Calculated ionisation energy, band gap and electron affinity of 11 films with (010) faces (LDA, SIESTA 5.4.2). Before these calculations, each structure was relaxed with PBEsol.

<table>
<tr><th>crystal</th><th>crystal structure</th><th>film</th><th>ionisation energy (eV)</th><th>band gap (eV)</th><th>electron affinity (eV)</th></tr>
<tr><td>CsPbBr3(010)</td><td>Pnma</td><td>6.8 Å</td><td>5.8</td><td>3.4</td><td>2.409</td></tr>
<tr><td>ZrHfO4(010)</td><td>Pc</td><td>10.1 Å</td><td>7.2</td><td>3.3</td><td>3.879</td></tr>
<tr><td>ZrO2(010)</td><td>Pca2_1</td><td>15.2 Å</td><td>7.2</td><td>3.3</td><td>3.869</td></tr>
<tr><td>HfTiO4(010)</td><td>Pc</td><td>9.9 Å</td><td>7.5</td><td>3.0</td><td>4.504</td></tr>
<tr><td>Zn2SeS(010)</td><td>Cm</td><td>7.8 Å</td><td>6.1</td><td>2.6</td><td>3.453</td></tr>
<tr><td>Mg2SeS(010)</td><td>Pmmn</td><td>21.3 Å</td><td>5.0</td><td>1.7</td><td>3.299</td></tr>
<tr><td>RbHfAgTe3(010)</td><td>P2_1/m</td><td>8.3 Å</td><td>4.7</td><td>1.1</td><td>3.595</td></tr>
<tr><td>Li2ScBiS4(010)</td><td>C2/m</td><td>9.4 Å</td><td>5.1</td><td>1.1</td><td>4.020</td></tr>
<tr><td>Al2GaIn2As5(010)</td><td>Cm</td><td>8.3 Å</td><td>5.2</td><td>1.1</td><td>4.127</td></tr>
<tr><td>SiGe3(010)</td><td>Imm2</td><td>6.5 Å, H-capped</td><td>4.6</td><td>0.8</td><td>3.754</td></tr>
<tr><td>AlGa2As3(010)</td><td>Imm2</td><td>6.0 Å</td><td>5.3</td><td>0.2</td><td>5.117</td></tr>
</table>

On the whole, the ionisation energy is higher where the band gap is larger. The trend does not hold for CsPbBr3(010) and HfTiO4(010). CsPbBr3(010) has the larger band gap, 3.4 eV against 3.0 eV, but its ionisation energy is lower, 5.8 eV against 7.5 eV.

The 3 crystals that contain oxygen have a mean band gap of 3.2 eV, the others one of 1.5 eV. At 3.4 eV, the band gap of CsPbBr3(010) is the largest band gap in the table. At 0.2 eV, that of AlGa2As3(010) is the smallest band gap.